The band gap and electron affinity shown here for 11 films that contain beryllium come from HSE06@PBE calculations run in GPAW. Before these calculations, all structures were relaxed with r2SCAN.

| crystal | crystal structure | film | band gap (eV) | electron affinity (eV) |
|---|---|---|---|---|
| MgBe2As2(11-20) | P-3m1 | 11.3 Å | 1.4 | 3.486 |
| BeCdSn2P4(100) | I-4 | 11.3 Å | 1.5 | 3.716 |
| Zn2BeTeS2(010) | Imm2 | 7.8 Å | 2.4 | 2.938 |
| ZnBeCdSe3(11-20) | P3m1 | 4.0 Å | 3.4 | 3.206 |
| MgBeHgS3(11-20) | P3m1 | 3.9 Å | 3.5 | 3.117 |
| BeS(110) | zinc blende | 15.5 Å | 3.8 | 3.291 |
| Zn2BeSeS2(11-20) | P3m1 | 3.7 Å | 4.3 | 2.702 |
| Na2Be2O3(001) | P2_1/c | 7.4 Å | 4.5 | 1.435 |
| Zn2BeS3(11-20) | P3m1 | 3.7 Å | 4.6 | 2.635 |
| BeO(001) | P4_2/mnm | 8.1 Å | 7.1 | 1.251 |
| BeF2(0001) | P3_121 | 5.3 Å | 9.5 | 1.906 |

Electron affinity ranges from 1.251 eV for BeO(001) to 3.716 eV for BeCdSn2P4(100). Crystals with a larger electron affinity mostly have a smaller band gap. Not every pair follows this. For BeS(110), the electron affinity is larger than for Zn2BeTeS2(010) (3.291 eV against 2.938 eV), but the band gap is larger (3.8 eV against 2.4 eV).